### Change in volume per atom, distance to the site's neighbours and substitution energy for a set of cobalt-doped crystals

This table records the change in volume per atom, distance to the site's neighbours and substitution energy calculated for 6 cobalt-doped crystals. The unnamed code was used with PBEsol throughout.

| crystal | crystal structure | defect | change in volume (%) | mean distance to neighbours (Å) | substitution energy (eV) |
|---|---|---|---|---|---|
| In2Pt | antifluorite | Co-doped, cell of 24 atoms | −1.4 | 2.654 | 1.710 |
| VRh | P4/mmm | Co-doped, cell of 32 atoms | −0.9 | 2.596 | 0.507 |
| HgTe | zinc blende | Co-doped, cell of 32 atoms | −2.4 | 2.515 | 1.059 |
| NiPdSi2 | Pmn2_1 | Co-doped, cell of 32 atoms | −1.5 | 2.485 | −0.344 |
| LaGa2PtIr | Cmme | Co-doped, cell of 30 atoms | −1.1 | 2.375 | 1.642 |
| Ba2LaRuO6 | P-1 | Co-doped, cell of 40 atoms | −1.6 | 1.900 | 1.349 |

Within this table, no clear connection was found between the substitution energy of a crystal and its distance to the site's neighbours. Of the crystals in the table, Co-doped In2Pt had the highest substitution energy, at 1.710 eV, and Co-doped NiPdSi2 the lowest, at −0.344 eV. Energies of the defects, all neutral, were given for atoms exchanged with the pure elements.